Here we collect the band gaps of 8 crystals of space group P2/m. The values come from calculations with RPBE, run in VASP 6.6.1. These calculations start from structures relaxed beforehand with PBEsol. The mean atomic mass comes from the chemical formula, not from the calculations.

| crystal | mean atomic mass (u) | band gap (eV) |
|---|---|---|
| Ta5Nb | 166 | 0.00 |
| WMo7 | 107 | 0.00 |
| BaSrBi4O12 | 70 | 1.52 |
| BaSrSb4O12 | 50 | 3.21 |
| BaSrNb4O12 | 44 | 3.67 |
| Ti2NbWO8 | 42 | 0.00 |
| BaSrAs4O12 | 40 | 3.52 |
| BaSrP4O12 | 30 | 5.51 |

- The mean atomic mass tends to fall as the band gap rises. When the band gap is larger, the mean atomic mass is mostly lower.
- BaSrBi4O12 and Ti2NbWO8 go against this trend. BaSrBi4O12 has the larger band gap of the two, 1.52 eV against 0.00 eV. Yet its mean atomic mass is higher: 70 u against 42 u.
- Among these crystals, 5 contain strontium. Their mean band gap is 3.49 eV. For the rest it is 0.00 eV.
- The series BaSrP4O12 5.51 eV, BaSrAs4O12 3.52 eV, BaSrSb4O12 3.21 eV, BaSrBi4O12 1.52 eV changes one element down a group. Its band gap goes down at each step.